This entry collects heat capacity at 300 K, maximum zone-centre phonon frequency without LO shift, elastic constant C12 and Poisson's ratio for 9 crystals of space group R-3c. The values come from PBEsol calculations carried out in Quantum ESPRESSO 7.5.

\begin{tabular}{lrrrr}
\hline
crystal & isobaric heat capacity at 300 K (J/(K·mol of atoms)) & max. phonon at Γ, no LO shift (cm⁻¹) & C12 (GPa) & Poisson's ratio \\
\hline
LiNO3 & 16.9 & 1390.5 & 29.9 & 0.2326 \\
MgCO3 & 15.3 & 1448.3 & 75.2 & 0.2528 \\
Al2S3 & 21.6 & 410.3 & 70.4 & 0.2690 \\
Al2Se3 & 23.2 & 360.2 & 57.2 & 0.2810 \\
NaNO3 & 17.4 & 1394.9 & 22.4 & 0.2945 \\
CaSiO3 & 18.2 & 1072.3 & 65.8 & 0.3024 \\
ZnCO3 & 16.0 & 1405.5 & 117.2 & 0.3172 \\
In2O3 & 20.3 & 589.5 & 151.5 & 0.3317 \\
CdCO3 & 16.4 & 1388.7 & 99.0 & 0.3501 \\
\hline
\end{tabular}

There is a broad tendency for the heat capacity at 300 K to fall as the maximum zone-centre phonon frequency without LO shift rises, with some exceptions. NaNO3 does not follow this pattern: its maximum zone-centre phonon frequency without LO shift is higher than that of CdCO3 (1394.9 cm⁻¹ against 1388.7 cm⁻¹), yet its heat capacity at 300 K is higher (17.4 J/(K·mol of atoms) against 16.4 J/(K·mol of atoms)).